Calculated maximum shift of a host atom, defect formation energy and outward shift of the neighbours of point defects in crystals that contain nitrogen

We calculated the maximum shift of a host atom, defect formation energy and outward shift of the neighbours for 9 point defects in crystals that contain nitrogen with PET-OMat-S in UPET, and the results are listed below.

```
crystal      crystal structure                                                   defect  max. shift of a host atom (Å)  defect formation energy (eV)  mean outward shift of neighbours (Å)
InTlN2                    P3m1        In-on-Tl antisite (site 2 of 2), cell of 32 atoms                            0.1                         -1.67                                -0.074
W2MoN3                   P-6m2                             Mo vacancy, cell of 23 atoms                            0.1                         -1.22                                 0.013
HfTi2N3                 I4/mmm                      Hf-on-Ti antisite, cell of 30 atoms                            0.1                         -0.03                                 0.022
Zr5C2N3                   R-3m          C-on-N antisite (site 2 of 2), cell of 40 atoms                            0.0                          1.61                                -0.009
Ta2CN                   Cmc2_1                        C-on-N antisite, cell of 32 atoms                            0.0                          2.23                                 0.000
B2PN                       R3m  P-on-B antisite (next to 3 N and 1 P), cell of 28 atoms                            0.4                          2.54                                 0.281
AlBN2                     P3m1                N vacancy (1-fold site), cell of 35 atoms                            0.3                          3.50                                 0.272
Cs2CdFeC6N6              Fm-3m                        C-on-N antisite, cell of 32 atoms                            0.2                          3.69                                 0.046
Si3Ge3N8                    Cc                N vacancy (site 8 of 8), cell of 27 atoms                            0.1                          4.21                                -0.013
```

Crystals with a larger outward shift of the neighbours mostly have a larger maximum shift of a host atom as well. The trend is not followed by the C-on-N antisite in Ta2CN and the In-on-Tl antisite in InTlN2. The outward shift of the neighbours of the C-on-N antisite in Ta2CN is larger (0.000 Å, against -0.074 Å for the In-on-Tl antisite in InTlN2), while the maximum shift of a host atom of the C-on-N antisite in Ta2CN, at 0.0 Å, is smaller than the 0.1 Å of the In-on-Tl antisite in InTlN2. The largest outward shift of the neighbours belongs to the P-on-B antisite in B2PN (0.281 Å), and the smallest to the In-on-Tl antisite in InTlN2 (-0.074 Å).

The defect energies are for neutral defects, with atoms exchanged with the pure elements.